The table below lists 9 crystals that contain ruthenium with their maximum zone-centre phonon frequency without LO shift, volume per atom and transverse speed of sound. All of these values come from PET-OMat-S calculations run in UPET.

```
crystal     structure  max. phonon at Γ, no LO shift (cm⁻¹)  volume per atom (Å³)  transverse speed of sound (km/s)
Ta3Co3RuGe         R3                                 198.4                  14.7                             1.664
Ni2RuGe6        P-3m1                                 221.5                  16.2                             1.887
NbGaRhRu         P4mm                                 236.4                  15.1                             2.349
NiPtRu2          P3m1                                 270.2                  13.6                             2.650
AlCoRu           Cmcm                                 397.2                  13.0                             2.756
CoNi2RuSi8       P2/m                                 379.4                  13.7                             2.803
TiCoCuRu         P4mm                                 271.3                  13.0                             2.885
Ru6W           I4/mmm                                 212.6                  14.2                             3.285
Al6CoPtRu4     P4/mmm                                 359.6                  13.4                             3.355
```

In general, a larger volume per atom comes with a lower maximum zone-centre phonon frequency without LO shift in this table, with some exceptions. Not every pair fits. For Ni2RuGe6 the volume per atom is 16.2 Å³ and for Ta3Co3RuGe it is 14.7 Å³, so Ni2RuGe6 is ahead there. Its maximum zone-centre phonon frequency without LO shift, however, is higher: 221.5 cm⁻¹ for Ni2RuGe6, 198.4 cm⁻¹ for Ta3Co3RuGe. Take NiPtRu2 and CoNi2RuSi8, with volume per atom values of 13.6 Å³ and 13.7 Å³. Those are nearly the same, but the maximum zone-centre phonon frequency without LO shift comes out as 270.2 cm⁻¹ for NiPtRu2 and 379.4 cm⁻¹ for CoNi2RuSi8.